Values of Young's modulus, isotopically pure lattice thermal conductivity at 300 K and mean nearest-neighbour distance for crystals of space group P-43m that contain selenium

Each of the 8 crystals of space group P-43m that contain selenium below is given with its Young's modulus, isotopically pure lattice thermal conductivity at 300 K and mean nearest-neighbour distance. These were calculated with PBEsol in VASP 6.6.1.

| crystal | Young's modulus (GPa) | lattice thermal conductivity at 300 K, single isotopes (W/(m K)) | mean nearest-neighbour distance (Å) |
|---|---|---|---|
| NaLi7Se4 | 55 | 4.51 | 2.60 |
| Mg3BeSe4 | 54 | 17.01 | 2.38 |
| Be4Te3Se | 106 | 74.06 | 2.33 |
| Mg3ZnSe4 | 46 | 12.81 | 2.50 |
| Mg3PbSe4 | 13 | 1.63 | 2.63 |
| Cd4TeSe3 | 40 | 5.29 | 2.67 |
| MgBe3Se4 | 88 | 32.17 | 2.29 |
| Mg3HgSe4 | 40 | 3.09 | 2.58 |

A higher isotopically pure lattice thermal conductivity at 300 K goes with a smaller mean nearest-neighbour distance in most cases here. Not every pair fits. For Cd4TeSe3 the isotopically pure lattice thermal conductivity at 300 K is 5.29 W/(m K), for Mg3HgSe4 it is 3.09 W/(m K), so Cd4TeSe3 has the higher isotopically pure lattice thermal conductivity at 300 K. Its mean nearest-neighbour distance, 2.67 Å, is still larger than that of Mg3HgSe4, 2.58 Å.